# Table of densities of states near the Fermi level for crystals of space group P4/mmm that contain oxygen

The densities of states near the Fermi level of 9 crystals of space group P4/mmm that contain oxygen were calculated with PBEsol in Quantum ESPRESSO and are tabulated below. Unlike the other quantities, the mean atomic mass is taken from the formula rather than calculated.

\begin{tabular}{lrr}
\hline
crystal & mean atomic mass (u) & DOS within 0.2 eV of the Fermi level (states/eV per atom) \\
\hline
CaTi3O6 & 28.0 & 0.42 \\
LiV2InO6 & 32.0 & 0.39 \\
NaZr2GaO6 & 37.1 & 0.49 \\
V2InCuO6 & 37.6 & 0.40 \\
Na2HfVO4 & 42.4 & 0.30 \\
BaNb2SnO6 & 53.8 & 0.31 \\
Ba2NbPbO6 & 67.1 & 0.08 \\
TaSnPb2O6 & 81.0 & 0.29 \\
NbPb2BiO6 & 81.2 & 0.21 \\
\hline
\end{tabular}

The density of states near the Fermi level ranges from 0.08 states/eV per atom for Ba2NbPbO6 to 0.49 states/eV per atom for NaZr2GaO6. Density of states near the Fermi level and mean atomic mass tend to move in opposite directions, a higher density of states near the Fermi level mostly going with a lower mean atomic mass. Although the density of states near the Fermi level of NaZr2GaO6 is higher than that of CaTi3O6 (0.49 states/eV per atom against 0.42 states/eV per atom), its mean atomic mass is higher (37.1 u against 28.0 u). The 3 crystals that contain lead have a mean density of states near the Fermi level of 0.19 states/eV per atom, the others one of 0.39 states/eV per atom.